**Table of elastic constant C44 and Poisson's ratio for crystals that contain mercury**

For 11 crystals that contain mercury, the elastic constant C44 and Poisson's ratio were calculated with MACE-MPA-0 using MACE, and the results are collected below.

| crystal | structure | C44 (GPa) | Poisson's ratio |
|---|---|---|---|
| Mg2ZnHgO4 | P4mm | 27.3 | 0.3504 |
| HgSe | zinc blende | 21.0 | 0.3502 |
| ZrCu2Hg | Heusler | 79.2 | 0.3221 |
| Zn2Cd2HgS5 | R3m | 15.5 | 0.3466 |
| Ta2Hg2O7 | Fd-3m | 73.3 | 0.3059 |
| Hg3P2 | Pn-3m | 12.0 | 0.3827 |
| Ag4Hg4Pd | I4/mmm | 13.9 | 0.4151 |
| LuYHg6 | R-3m | 9.0 | 0.4113 |
| CaHgGeSe3 | P-6 | 5.0 | 0.4293 |
| AlCu5Hg2 | I4/mmm | 51.6 | 0.3871 |
| Zn3HgSeS3 | P3m1 | 21.6 | 0.3193 |

The Poisson's ratio mostly falls as the elastic constant C44 rises. AlCu5Hg2 does not fit this tendency. Its elastic constant C44 is higher than that of Zn2Cd2HgS5 (51.6 GPa against 15.5 GPa), yet its Poisson's ratio is higher (0.3871 against 0.3466). The highest elastic constant C44 belongs to ZrCu2Hg, and the lowest to CaHgGeSe3.